This table covers volume per atom and density for 9 crystals of space group P-6m2. The numbers come from calculations. They were run in VASP with vdW-DF-cx.

```
crystal   volume per atom (Å³)  density (g/cm³)
NaZnCO3F                 11.40              3.5
ZnSiN2                   11.53              4.4
ZnGeN2                   12.80              5.4
ZnSnN2                   14.74              6.0
Pd2BiAs                  19.83             10.4
TaMoSe4                  20.69              7.9
TaWSe4                   20.81              9.1
TiTaSe4                  20.97              7.2
In2AuSn                  23.93              9.5
```

Compare the density with the volume per atom. Crystals with a higher density mostly have a larger volume per atom too. This is a tendency, not a rule. Not every pair fits. Pd2BiAs has the higher density, 10.4 g/cm³ compared with 7.2 g/cm³ for TiTaSe4. Its volume per atom, 19.83 Å³, is smaller than the 20.97 Å³ of TiTaSe4. Take the mean atomic mass in u. Divide it by the volume per atom in Å³. Multiply the result by 1.6605. This gives the density in g/cm³. The mean volume per atom is 12.62 Å³ for the 4 crystals that contain zinc. It is 21.25 Å³ for the remaining ones. One element moves down its group in ZnSiN2 11.53 Å³, ZnGeN2 12.80 Å³, ZnSnN2 14.74 Å³. Each step raises the volume per atom.